Here you will find calculated values of the maximum zone-centre phonon frequency without LO shift, minimum optical phonon frequency, minimum direct gap and formation energy for 15 crystals of space group P-6m2. The calculations were done with PBEsol in the unnamed code.

| crystal | max. phonon at Γ, no LO shift (cm⁻¹) | min. optical phonon at Γ (cm⁻¹) | minimum direct gap (eV) | formation energy (eV/atom) |
|---|---|---|---|---|
| Lu2Cl3F3 | 392.31 | −143.73 | 4.36 | −2.711 |
| YSc2AlO6 | 810.46 | −185.98 | 3.46 | −3.277 |
| La2ScAlO6 | 856.57 | −28.75 | 3.37 | −3.322 |
| Sc2GaInO6 | 703.39 | −135.00 | 2.60 | −2.606 |
| Sc2AlBiO6 | 839.95 | −245.83 | 2.06 | −2.589 |
| KCaLuH6 | 1412.76 | −708.60 | 1.98 | −0.410 |
| Sc2AgAuO4 | 680.86 | 43.19 | 1.96 | −2.293 |
| YGaIn2O6 | 679.37 | −54.81 | 1.65 | −2.075 |
| LaScIn2O6 | 598.38 | −257.49 | 1.49 | −2.302 |
| Sc5AlN6 | 767.61 | 140.28 | 1.39 | −1.782 |
| Y5GaN6 | 724.22 | 17.70 | 0.98 | −1.400 |
| Pb6TeSe5 | 148.07 | 17.65 | 0.77 | −0.391 |
| BaAs | 189.00 | 82.41 | 0.68 | −1.033 |
| Na2LiCuS2 | 509.75 | 88.05 | 0.59 | −0.918 |
| Na2LiCuSe2 | 458.39 | 63.20 | 0.28 | −0.842 |

The formation energy and the minimum direct gap tend to run in opposite directions here: a higher formation energy usually comes with a smaller minimum direct gap. Compare KCaLuH6 with Sc5AlN6. Although KCaLuH6 has the higher formation energy (−0.410 eV/atom, against −1.782 eV/atom for Sc5AlN6), its minimum direct gap of 1.98 eV is larger than the 1.39 eV of Sc5AlN6. Lu2Cl3F3 has the largest minimum direct gap in this set, 4.36 eV, while Na2LiCuSe2 has the smallest, 0.28 eV. Some entries in the phonon frequency column are negative. These stand for imaginary frequencies, and they show that the structure, as given, is not stable.